### Crystals that contain silver: mean nearest-neighbour distance and density

The following table gives the mean nearest-neighbour distance and density of 13 crystals that contain silver, as calculated with PET-OMAD-S in UPET. The mean atomic mass given in the table was not a result of the calculations but followed directly from the chemical formula.

```
crystal        structure  mean nearest-neighbour distance (Å)  density (g/cm³)  mean atomic mass (u)
Al3CuAg               Cm                                 2.64             5.58                  50.5
LiAg            I4_1/amd                                 2.77             6.15                  57.4
AlCuAg               R3m                                 2.58             7.58                  66.1
Sc4Ag3Rh           Im-3m                                 2.88             6.85                  75.8
Ag2O               Pn-3m                                 2.04             7.36                  77.2
MgAg2               Cmcm                                 2.82             7.73                  80.0
Zn2InAgSe4         I-42m                                 2.49             5.62                  83.7
In2CuAgSe4           I-4                                 2.48             5.80                  89.6
BaAgAs          P6_3/mmc                                 2.91             6.59                 106.7
In2Ag       antifluorite                                 2.84             7.98                 112.5
LuAgSn             P-62m                                 2.87            10.13                 133.8
AgPt                Pmmm                                 2.77            16.04                 151.5
AgW3          Cu3Au type                                 2.81            17.49                 164.8
```

The density and the mean atomic mass tended to rise together: where the density was higher, the mean atomic mass was usually higher as well. A comparison of AlCuAg and In2CuAgSe4 gave a contrary result: AlCuAg had a higher density (7.58 g/cm³, against 5.80 g/cm³ for In2CuAgSe4), but its mean atomic mass was lower (66.1 u, against 89.6 u). The density difference between In2CuAgSe4 and AlCuAg arose from the space per atom: the atoms of In2CuAgSe4 occupied 25.649 Å³ and those of AlCuAg 14.491 Å³, which more than offset the greater mean atomic mass of In2CuAgSe4. The density ranged from 5.58 g/cm³ for Al3CuAg to 17.49 g/cm³ for AgW3.